Reading a table of point defects in crystals that contain lead: defect formation energy and density of states near the Fermi level

Here 12 point defects in crystals that contain lead are set out with their defect formation energy and density of states near the Fermi level. None of these figures is measured: each was computed with PBE in VASP.

<table>
<tr><th>crystal</th><th>crystal structure</th><th>defect</th><th>defect formation energy (eV)</th><th>DOS within 0.4 eV of the Fermi level (states/eV per atom)</th></tr>
<tr><td>AgPb</td><td>CsCl type</td><td>Ag vacancy, cell of 31 atoms</td><td>0.035</td><td>0.4</td></tr>
<tr><td>Si4Ge6SnPb</td><td>Pm</td><td>Ge vacancy (site 6 of 6), cell of 23 atoms</td><td>2.081</td><td>0.2</td></tr>
<tr><td>TiTaPb2O6</td><td>P4/mmm</td><td>Ti interstitial, cell of 31 atoms</td><td>2.390</td><td>0.4</td></tr>
<tr><td>RhPb2</td><td>I4/mcm</td><td>Pb-on-Rh antisite, cell of 24 atoms</td><td>1.705</td><td>0.6</td></tr>
<tr><td>Ta6InPb</td><td>Pm-3</td><td>Pb vacancy, cell of 31 atoms</td><td>2.503</td><td>1.2</td></tr>
<tr><td>SiGePbC</td><td>R3m</td><td>C vacancy, cell of 27 atoms</td><td>-1.150</td><td>0.2</td></tr>
<tr><td>ZnPb</td><td>CsCl type</td><td>O interstitial, cell of 33 atoms</td><td>-1.917</td><td>0.4</td></tr>
<tr><td>GePb</td><td>zinc blende</td><td>Ge-on-Pb antisite, cell of 32 atoms</td><td>-0.745</td><td>0.2</td></tr>
<tr><td>YPbPSe</td><td>P4/mmm</td><td>Y interstitial, cell of 33 atoms</td><td>1.920</td><td>0.2</td></tr>
<tr><td>Nb6SnPb</td><td>Pm-3</td><td>Pb-on-Nb antisite, cell of 32 atoms</td><td>1.220</td><td>0.8</td></tr>
<tr><td>Ti2CdPb</td><td>I4/mmm</td><td>Ti-on-Cd antisite, cell of 32 atoms</td><td>0.118</td><td>1.0</td></tr>
<tr><td>Ag5Pb2O6</td><td>P-31m</td><td>O vacancy, cell of 25 atoms</td><td>1.796</td><td>0.2</td></tr>
</table>

Looking down the defect formation energy column, the values run from -1.917 eV for the O interstitial in ZnPb up to 2.503 eV for the Pb vacancy in Ta6InPb. Knowing the defect formation energy of a crystal in this table tells us little about its density of states near the Fermi level.